We calculate the maximum gap near the Fermi level and maximum atomic spin moment of 7 point defects in crystals that contain arsenic with PBEsol, running GPAW 26.7.0, and collect the results in this table. A prior relaxation with PBE provides the crystal structures for these calculations.

| crystal | crystal structure | defect | max. gap near the Fermi level (eV) | max. spin moment of an atom (μB) |
|---|---|---|---|---|
| Al2Ga2As3P | Cm | Ga-on-As antisite (site 3 of 3), cell of 32 atoms | 0.298 | 0.009 |
| Al2AsP | R3m | P interstitial, +1.2% biaxial strain in the (0001) plane, cell of 29 atoms | 0.601 | 0.120 |
| Al3Ga2As3P2 | Cm | As vacancy (site 2 of 3), cell of 29 atoms | 0.790 | 0.152 |
| Ga2AsP | R3m | As interstitial, cell of 29 atoms | 0.202 | 0.157 |
| Al5AsP4 | I-4 | Al-on-As antisite, cell of 40 atoms | 0.365 | 0.196 |
| Ga4In2As5P | Pm | Ti-doped, cell of 24 atoms | 0.285 | 0.588 |
| TaAsO5 | P4/nmm | Ta vacancy, cell of 27 atoms | 2.971 | 0.922 |

- Across these crystals, the maximum atomic spin moment and the maximum gap near the Fermi level do not relate in any obvious pattern.
- Averaged over the 4 crystals that contain gallium, the maximum gap near the Fermi level comes to 0.394 eV. The other crystals give a mean of 1.312 eV.
- The table's largest maximum gap near the Fermi level belongs to the Ta vacancy in TaAsO5 (2.971 eV), its smallest to the As interstitial in Ga2AsP (0.202 eV).